### Table of crystals of space group Cm that contain chlorine: formation energy and minimum direct gap

Calculated formation energy and minimum direct gap are given for 10 crystals of space group Cm that contain chlorine. The calculations were done with PBEsol in Quantum ESPRESSO. Unlike the other columns, the mean atomic mass is taken from the formula. No calculation is needed for it.

| crystal | formation energy (eV/atom) | mean atomic mass (u) | minimum direct gap (eV) |
|---|---|---|---|
| Cs2BrClO6 | -0.8004 | 47.72 | 4.0 |
| K2BrClO6 | -0.7717 | 28.95 | 3.8 |
| Cs4N3Cl3 | -0.9346 | 68.00 | 2.4 |
| Rb2BrClO6 | -0.7801 | 38.23 | 3.9 |
| KYHg2Cl8 | -1.3655 | 67.73 | 2.1 |
| KYCd2Cl8 | -1.5921 | 53.04 | 3.1 |
| Na2BrClO6 | -0.6674 | 25.73 | 3.8 |
| Cs4As3Cl3 | -1.0791 | 86.28 | 0.5 |
| Cs2Ge2Br3Cl3 | -1.3398 | 75.71 | 0.7 |
| Cs4P3Cl3 | -1.0944 | 73.09 | 0.6 |

The minimum direct gap and the mean atomic mass tend to move in opposite directions. A larger minimum direct gap is mostly found with a lower mean atomic mass. Cs2BrClO6 is an exception. Its minimum direct gap is larger than that of Na2BrClO6 (4.0 eV against 3.8 eV). Yet its mean atomic mass, 47.72 u, is higher than that of Na2BrClO6, 25.73 u.

Averaged over the 4 crystals that contain oxygen, the minimum direct gap is 3.9 eV. Averaged over the others, it is 1.6 eV. At the top of the range in minimum direct gap stands Cs2BrClO6, with 4.0 eV. At the bottom stands Cs4As3Cl3, with 0.5 eV. Whether each of these crystals can actually be made is not shown by such calculations. Some are known only on paper.